For 8 crystals of space group I4/mmm, the densities of states near the Fermi level given below were computed with VASP 6.6.1 at the LDA level. The crystal structures entering these calculations had been optimized with PBEsol. The mean atomic mass is fixed by the chemical formula and therefore does not depend on the calculations.

| crystal | mean atomic mass (u) | DOS within 0.2 eV of the Fermi level (states/eV per atom) |
|---|---|---|
| VPt3 | 159.0 | 1.030 |
| BaHfSb2 | 139.8 | 0.855 |
| VPd3 | 92.6 | 0.881 |
| LaNi2Ge2 | 80.3 | 0.795 |
| TaNb2C3 | 67.1 | 0.301 |
| AlCu7 | 59.0 | 0.273 |
| VNi3 | 56.8 | 0.667 |
| ScCo2Si2 | 43.8 | 0.528 |

In general, the density of states near the Fermi level is higher where the mean atomic mass is higher, although the relation is not strict. A counterexample is given by TaNb2C3 and VNi3. With a mean atomic mass of 67.1 u, TaNb2C3 exceeds VNi3 (56.8 u) in this respect, but its density of states near the Fermi level, 0.301 states/eV per atom, is lower than the 0.667 states/eV per atom found for VNi3. Separating the 3 crystals that contain vanadium from the rest gives mean density of states near the Fermi level values of 0.859 states/eV per atom and 0.550 states/eV per atom, respectively. For VNi3 0.667 states/eV per atom, VPd3 0.881 states/eV per atom, VPt3 1.030 states/eV per atom, the density of states near the Fermi level increases consistently as the varied element moves down its group.